We ran LDA calculations in VASP for 14 crystals that contain antimony, and the table shows the resulting transverse speed of sound and shear modulus. No calculation was needed for the mean atomic mass, because it is set by the formula of each crystal.

| crystal | structure | transverse speed of sound (km/s) | mean atomic mass (u) | shear modulus (GPa) |
|---|---|---|---|---|
| ScNiSb | half-Heusler | 3.3 | 75.14 | 77 |
| TaSbO5 | Pm | 3.2 | 54.67 | 70 |
| Al2GaSbP2 | P3m1 | 3.2 | 51.23 | 38 |
| IrSbS | Pmn2_1 | 2.9 | 115.35 | 84 |
| AlGaSbAs | P3m1 | 2.7 | 73.35 | 36 |
| ScPdSb | half-Heusler | 2.7 | 91.05 | 54 |
| GaIn3SbP3 | R3m | 2.5 | 78.61 | 32 |
| AlGaIn2SbAs3 | Pmm2 | 2.4 | 84.11 | 32 |
| AlGaIn2Sb2As2 | Pmm2 | 2.3 | 89.96 | 28 |
| AlGaIn2Sb3As | Pmm2 | 2.2 | 95.82 | 26 |
| AlGaIn2Sb4 | Pmm2 | 2.2 | 101.67 | 26 |
| Sb4Te5Se | C2/m | 2.0 | 120.40 | 27 |
| CuSbCl4 | P2/m | 1.6 | 54.52 | 11 |
| CuSbBr4 | P2/m | 1.4 | 84.15 | 10 |

On the whole, shear modulus and transverse speed of sound rise together here: a higher shear modulus usually comes with a higher transverse speed of sound. An example that goes the other way: the shear modulus of IrSbS (84 GPa) is higher than that of TaSbO5 (70 GPa), and still IrSbS has a lower transverse speed of sound, 2.9 km/s compared with 3.2 km/s.